## Table of maximum atomic spin moment and density for crystals of space group Cmmm

Calculations with PBE in SIESTA give the maximum atomic spin moment and density of the 8 crystals of space group Cmmm shown in the table. Mean atomic mass is fixed by the formula and needs no calculation.

| crystal | max. spin moment of an atom (μB) | density (g/cm³) | mean atomic mass (u) |
|---|---|---|---|
| LiFeCl4 | 3.9 | 2.6 | 34.10 |
| LiFeF4 | 4.2 | 3.4 | 23.13 |
| MgCrF4 | 3.7 | 3.4 | 25.38 |
| FeCuH4 | 2.1 | 4.7 | 20.57 |
| TiNbV2O8 | 1.3 | 4.8 | 30.89 |
| BaSr2Ru3O9 | 1.3 | 6.6 | 50.65 |
| CrIrO4 | 1.9 | 8.3 | 51.37 |
| CoRu | 1.8 | 10.3 | 80.00 |

In most cases the maximum atomic spin moment is smaller where the density is higher. Although the density of CrIrO4 is higher than that of TiNbV2O8 (8.3 g/cm³ against 4.8 g/cm³), its maximum atomic spin moment is larger (1.9 μB against 1.3 μB).